For 10 crystals that contain indium, minimum direct gaps were computed at the PBE+D3 level using GPAW 26.7.0 and are summarized in the table. Crystal structures were relaxed beforehand with PBE+D3(BJ). The mean atomic masses listed are formula-based values, not calculation results.

```
crystal	mean atomic mass (u)	minimum direct gap (eV)
GaInS2 (P-6m2)	62.2	1.010
InS (R3m)	73.4	0.734
GaInSeS (R3m)	73.9	0.582
GaInSeS (P-6m2)	73.9	0.604
In2SeS (P-6m2)	85.2	0.399
GaIn3Se3S (P3m1)	85.4	0.394
GaInSe2 (P-3m1)	85.6	0.423
InSe (R3m)	96.9	0.293
GaIn3Te2Se2 (Cm)	103.4	0.215
InTe (R3m)	121.2	0.217
```

The data show a general trend of minimum direct gap falling with increasing mean atomic mass. Compared with In2SeS, GaInSe2 has a higher mean atomic mass (85.6 u against 85.2 u), while its minimum direct gap is larger (0.423 eV against 0.399 eV). For the subset of 6 crystals that contain sulfur, the mean minimum direct gap is 0.621 eV. For the remaining crystals it is 0.287 eV.